We calculated density of states near the Fermi level and work function for 6 films that contain nitrogen. All values come from vdW-DF-cx calculations carried out in SIESTA 5.4.2. The crystal structures used here had been relaxed beforehand with PBE.

| crystal | crystal structure | film | DOS within 0.2 eV of the Fermi level (states/eV per atom) | work function (eV) |
|---|---|---|---|---|
| Zr2HfCN2(001) | Immm | 19.6 Å | 0.28 | 2.1 |
| Hf5CN4(110) | I4/m | 20.4 Å | 0.28 | 2.3 |
| NbN(11-20) | NiAs type | 9.0 Å | 0.42 | 3.7 |
| MoN(11-20) | P6_3/mmc | 5.7 Å | 0.59 | 4.1 |
| TiMoN2(10-10) | P-3m1 | 7.4 Å | 0.60 | 4.1 |
| CoN(110) | zinc blende | 7.5 Å | 0.75 | 5.2 |

On the whole, density of states near the Fermi level and work function rise together in this table: where the density of states near the Fermi level is higher, the work function is mostly larger too.